Point defects in crystals that contain tin compared by gap between filled and empty levels and change in volume per atom

We calculate the gap between filled and empty levels and change in volume per atom of 9 point defects in crystals that contain tin with r2SCAN+D3(BJ), using the unnamed code, and collect the results in the table below.

```
crystal      crystal structure                      defect  gap between filled and empty levels (eV)  change in volume (%)
SnSeS                     P2/m   P-doped, cell of 24 atoms                                      0.30                 -1.66
ZrSnS4                   P-3m1  Ti-doped, cell of 24 atoms                                      0.92                 -1.89
ZnCuAgSnTe4                I-4  Bi-doped, cell of 32 atoms                                      0.00                  0.85
Sn4Se7S                   P3m1  Sb-doped, cell of 36 atoms                                      0.23                 -0.50
SnSe2                CdI2 type                    16.7% Hf                                      0.49                  0.16
HfSnSe2S2                 P3m1   I-doped, cell of 24 atoms                                      0.00                  2.93
SnC                     P6_3mc   B-doped, cell of 36 atoms                                      0.00                  0.80
CaSnO3                     R-3   S-doped, cell of 40 atoms                                      3.29                  2.68
MgSnO2                      Pm  Ga-doped, cell of 24 atoms                                      0.00                 -2.74
```

Knowing the change in volume per atom of a crystal here says little about its gap between filled and empty levels.